**Calculated density of states near the Fermi level, degree of spin polarisation near the Fermi level and maximum atomic spin moment of crystals that contain ruthenium**

Listed below are the density of states near the Fermi level, degree of spin polarisation near the Fermi level and maximum atomic spin moment of 11 crystals that contain ruthenium, as calculated with r2SCAN using VASP. The geometries were not relaxed in these calculations but had been optimized earlier with PBE. Mean atomic masses were obtained from the chemical formulas rather than from the calculations.

```
crystal     structure  DOS within 0.2 eV of the Fermi level (states/eV per atom)  degree of spin polarisation (%)  max. spin moment of an atom (μB)  mean atomic mass (u)
NiRu             P3m1                                                       1.32                            19.12                             0.655                 79.88
TaNbCoRu5        Pmm2                                                       1.02                            15.88                             1.376                104.77
CoNiRu2          P3m1                                                       0.99                            23.38                             1.891                 79.94
Ti3Al3Ru2        Pmm2                                                       0.61                             2.20                             0.806                 53.34
Ba2NbRuO6       Fm-3m                                                       0.33                            99.90                             0.813                 56.46
KLaRu2O6       P4/mmm                                                       0.29                            61.78                             1.427                 47.61
BaRu2PbO6        Imm2                                                       0.28                            84.59                             1.419                 64.27
Sr2ZrRuO6        I4/m                                                       0.27                           100.00                             1.466                 46.35
BaSrTiRuO6      F-43m                                                       0.22                           100.00                             1.430                 46.99
Ba2TaRuO6      P4/mmm                                                       0.21                            76.78                             0.831                 65.27
Sr2HfRuO6      P4/mmm                                                       0.18                            99.65                             1.467                 55.08
```

In general, a higher density of states near the Fermi level is accompanied by a lower degree of spin polarisation near the Fermi level. This trend is not followed by Ba2NbRuO6 and Ba2TaRuO6. For Ba2NbRuO6, the density of states near the Fermi level is 0.33 states/eV per atom and the degree of spin polarisation near the Fermi level is 99.90 %, while for Ba2TaRuO6 they are 0.21 states/eV per atom and 76.78 %. Thus the density of states near the Fermi level of Ba2NbRuO6 is higher, but its degree of spin polarisation near the Fermi level is higher.